**Films that contain rhenium: work function and density of states near the Fermi level**

Below are the work function and density of states near the Fermi level of 21 films that contain rhenium. Each value comes from a PBEsol calculation carried out in Quantum ESPRESSO 7.5.

```
crystal          crystal structure                     film  work function (eV)  DOS within 0.2 eV of the Fermi level (states/eV per atom)
VGa2ReSi2(100)                   –   8 Å, Ga at the surface                3.64                                                      0.760
ReW4(0001)                    R-3m                    9.1 Å                4.11                                                      0.608
ReMo2(100)                    Fmmm                    7.8 Å                4.15                                                      1.151
HfRe2(10-10)              P6_3/mmc                   13.6 Å                4.16                                                      0.765
ReSb4(010)                     P-1                    6.5 Å                4.28                                                      0.555
MgReN2(11-20)             P6_3/mmc                    5.8 Å                4.33                                                      0.512
VReSi2Ge2(100)                   –   8 Å, Ge at the surface                4.50                                                      0.761
ReW2Mo4(0001)                    –  13 Å, Re at the surface                4.51                                                      0.641
RuRe3(100)                    Imm2                    6.8 Å                4.60                                                      0.703
MnAl2ReSn2(001)              P-4m2                   18.3 Å                4.60                                                      0.389
TaReTe2S2(110)                Imm2                   15.3 Å                4.70                                                      0.463
VReSi2Sn2(100)                   –   8 Å, Sn at the surface                4.78                                                      0.668
VReW(001)                        –  13 Å, Re at the surface                4.79                                                      0.599
PtRuRe2Si2(100)             Pmn2_1                    3.9 Å                4.81                                                      0.772
NbReGe4(100)                  C2/m                   16.5 Å                4.87                                                      0.571
AlRe2B2(110)                  Cmmm                    8.8 Å                4.92                                                      0.568
ReWMo(110)                       –   9 Å, Re at the surface                5.02                                                      0.943
CoReP(010)                    Pnma                    7.5 Å                5.16                                                      0.884
CoReB(100)                    Pnma                   11.1 Å                5.37                                                      0.774
Co2AuRe3B3(100)                  –   8 Å, Au at the surface                5.38                                                      0.651
Co2PtRe3B3(100)                  –   8 Å, Pt at the surface                5.54                                                      0.684
```

Knowing the work function of one of these crystals tells us little about its density of states near the Fermi level. Among these crystals, VGa2ReSi2(100) has the smallest work function, 3.64 eV, and Co2PtRe3B3(100) the largest, 5.54 eV.